This table contains 6 films that contain titanium. For each, the band gap, electron affinity and ionisation energy were calculated with revPBE in SIESTA. The structures used here come from a prior relaxation with PBEsol.

```
crystal         crystal structure    film  band gap (eV)  electron affinity (eV)  ionisation energy (eV)
HfTiO4(010)              P2_12_12   5.1 Å           3.06                   3.378                   6.436
Li2TiO3(010)                 C2/c   8.6 Å           2.17                   4.027                   6.201
La2MgTiO6(010)             P2_1/c   8.4 Å           3.05                   2.533                   5.582
CdTiO3(10-11)                 R-3  13.0 Å           2.88                   2.874                   5.752
TiWO4(100)                   Imm2   8.0 Å           0.20                   2.937                   3.140
TiGe2O6(001)                   C2  11.6 Å           3.48                   4.601                   8.085
```

Across the table, the electron affinity mostly increases with the ionisation energy. HfTiO4(010) and Li2TiO3(010) depart from this tendency. The ionisation energy of HfTiO4(010) is higher (6.436 eV against 6.201 eV), but its electron affinity is smaller (3.378 eV against 4.027 eV). Of all entries, TiGe2O6(001) has the highest ionisation energy (8.085 eV) and TiWO4(100) the lowest ionisation energy (3.140 eV).